## Comparing crystals that contain oxygen by volume per atom and band gap

Here the calculated volume per atom and band gap are shown for 18 crystals that contain oxygen. The values come from r2SCAN calculations carried out in the unnamed code.

| crystal | structure | volume per atom (Å³) | band gap (eV) |
|---|---|---|---|
| ZrTi2O | Cmmm | 14.81 | 0.0 |
| ZrHfCd2O6 | Fm-3m | 13.64 | 0.0 |
| SrYFe2O5 | P4/mmm | 12.24 | 0.0 |
| LiPbBO4 | I-4 | 11.65 | 1.8 |
| HfSnO4 | I4_1/a | 11.32 | 3.8 |
| SrLaCuTeO6 | F-43m | 12.89 | 0.0 |
| Sr2NbAlO6 | Fm-3m | 11.81 | 3.5 |
| HfTiO4 | F-43m | 27.01 | 4.6 |
| ZrHfO4 | P2_1/c | 12.71 | 4.3 |
| Ag2O | antifluorite | 15.46 | 0.0 |
| Ca2ZrHfO6 | Fm-3m | 13.75 | 4.1 |
| Cd4SiSnO8 | F-43m | 12.80 | 1.2 |
| YInSiGeO7 | P1 | 12.93 | 4.0 |
| PNO | I2_12_12_1 | 12.42 | 5.8 |
| Th4Se3SO4 | I4mm | 18.90 | 1.3 |
| Ti3SbO2 | P-3m1 | 12.85 | 0.0 |
| ZrO | P-62m | 12.87 | 0.0 |
| In2Ge2O7 | C2/m | 12.97 | 2.7 |

Looking at the volume per atom column, HfTiO4 comes out on top with 27.01 Å³ and HfSnO4 at the bottom with 11.32 Å³. The values in the table do not show any clear tendency linking the volume per atom with the band gap. Compare Cd4SiSnO8 and YInSiGeO7: the volume per atom is nearly equal (12.80 Å³ and 12.93 Å³), yet the band gap differs clearly (1.2 eV and 4.0 eV). Among the crystals, 3 contain titanium. Their mean volume per atom is 18.22 Å³, compared with 13.22 Å³ for the remaining ones.